We calculated formation energy, density of states near the Fermi level and band gap for 18 crystals that contain calcium with PBEsol. GPAW 26.7.0 was used for all runs. The results are listed below.

```
crystal              formation energy (eV/atom)  DOS within 0.2 eV of the Fermi level (states/eV per atom)  band gap (eV)
CaIr2 (cubic Laves)                     −0.3891                                                        1.0            0.0
CaMnFeAs2 (I-4m2)                       −0.5357                                                        0.6            0.0
CaHfZnIr (F-43m)                        −0.2876                                                        0.6            0.0
Ca2AgPb (Amm2)                          −0.4219                                                        0.5            0.0
CaLiSn2 (F-43m)                         −0.3190                                                        0.5            0.0
CaNi2P2 (I4/mmm)                        −0.9348                                                        0.4            0.0
BaCaCd2Si2 (Pmm2)                       −0.3112                                                        0.4            0.0
Ca2Ga3Pb3 (P-4m2)                       −0.3085                                                        0.4            0.0
CaZrNi6B (P4mm)                         −0.3170                                                        0.4            0.0
CaNiGeH (P4/nmm)                        −0.5615                                                        0.4            0.0
BaCaSb4 (Pm)                            −0.6862                                                        0.3            0.0
SrCaHfNbO6 (I-4)                        −3.1093                                                        0.3            0.0
CaNiAgP2 (I-4m2)                        −0.5820                                                        0.3            0.0
CaNiCuP2 (I-4m2)                        −0.7824                                                        0.3            0.0
Ca2Al3As3 (P4mm)                        −0.4402                                                        0.2            0.0
CaFe2GeO6 (Fm-3m)                       −1.4730                                                        0.2            0.0
CaZrB4C4 (P4/m)                         −0.3661                                                        0.1            0.0
Ca2HgH6 (I4/mmm)                        −0.2427                                                        0.1            0.0
```

Of all crystals listed, Ca2HgH6 has the highest formation energy (−0.2427 eV/atom) and SrCaHfNbO6 the lowest (−3.1093 eV/atom). No clear link between the density of states near the Fermi level and the formation energy is seen here.